## The maximum atomic spin moment and gap between filled and empty levels of point defects in crystals that contain oxygen from calculation

The table below collects the maximum atomic spin moment and gap between filled and empty levels of 17 point defects in crystals that contain oxygen, all of which were calculated at the RPBE level with GPAW 26.7.0. All crystals were first relaxed at the PBE level, and these structures were then used throughout.

| crystal | crystal structure | defect | max. spin moment of an atom (μB) | gap between filled and empty levels (eV) |
|---|---|---|---|---|
| Sc2Si2O7 | C2/m | Sb-doped, cell of 33 atoms | 0.18 | 0.658 |
| RbKAl2Ge2O8 | P3 | 12.5% H | 0.19 | 0.121 |
| KBe2BO3F2 | R32 | Ge-doped, cell of 36 atoms | 0.20 | 1.191 |
| Mg5ZnO6 | P2/m | 8.33% N | 0.21 | 0.000 |
| Pt3PO4F3 | R3 | 25% N | 0.25 | 0.000 |
| YAl3O6 | C2/m | Al vacancy (6-fold site), cell of 29 atoms | 0.26 | 0.000 |
| KLaTi2O6 | Amm2 | 8.33% P | 0.27 | 0.000 |
| Li16Nb2N8O | R-3 | S-doped, cell of 27 atoms | 0.27 | 0.398 |
| Si2CO6 | C2 | H interstitial, cell of 37 atoms | 0.28 | 1.953 |
| In2CdO4 | spinel | Cd vacancy, cell of 27 atoms | 0.29 | 0.084 |
| SiGeO4 | C222_1 | N-doped, cell of 24 atoms | 0.30 | 1.163 |
| TiSi2O6 | C2 | 16.7% P | 0.30 | 0.849 |
| SnSiO4 | P-42_1m | Sn vacancy, cell of 23 atoms | 0.33 | 0.000 |
| Y2TaNbO8 | C2 | Y vacancy (site 1 of 2), cell of 23 atoms | 0.36 | 0.017 |
| Li2ZrTeO6 | R3 | Zr vacancy, cell of 39 atoms | 0.37 | 0.000 |
| Si3GeO8 | C2 | Si vacancy (site 2 of 2), cell of 23 atoms | 0.56 | 0.612 |
| AlNi2SbO6 | R3 | Ni vacancy (site 1 of 2), cell of 39 atoms | 1.55 | 0.000 |

The 6 crystals that contain silicon have a mean gap between filled and empty levels of 0.873 eV, compared with 0.165 eV for the remainder. No consistent connection between the maximum atomic spin moment and the gap between filled and empty levels emerges from these data.